Here I collect 11 point defects in crystals that contain iridium together with their outward shift of the neighbours and maximum shift of a host atom. All values come from my own PBEsol calculations in GPAW 26.7.0.

| crystal | crystal structure | defect | mean outward shift of neighbours (Å) | max. shift of a host atom (Å) |
|---|---|---|---|---|
| AlIr3 | Cu3Au type | Al vacancy, cell of 31 atoms | −0.041 | 0.04 |
| Cu7Ir | P4/mmm | Ir vacancy, cell of 31 atoms | −0.043 | 0.04 |
| BaIr2B2 | I4/mmm | B vacancy, cell of 24 atoms | 0.018 | 0.06 |
| CuIr | P4/mmm | Ir vacancy, cell of 31 atoms | −0.033 | 0.07 |
| AlIr | CsCl type | Ir vacancy, cell of 31 atoms | −0.122 | 0.12 |
| Nb3Ir | Pm-3n | Nb vacancy, cell of 31 atoms | −0.030 | 0.17 |
| CaIr2 | cubic Laves | Ir-on-Ca antisite, cell of 24 atoms | −0.086 | 0.20 |
| Al4CoIr | P4/mmm | Al vacancy, cell of 23 atoms | −0.059 | 0.20 |
| LiGa2Ir | Heusler | Ga-on-Li antisite, cell of 32 atoms | 0.072 | 0.29 |
| Al3Cu3Ir2 | P3m1 | Ir vacancy (next to 6 Al and 5 Cu), cell of 31 atoms | 0.026 | 0.31 |
| Li2InIr | F-43m | In vacancy, cell of 31 atoms | −0.350 | 0.80 |

Knowing the outward shift of the neighbours of a crystal in this table tells us little about its maximum shift of a host atom.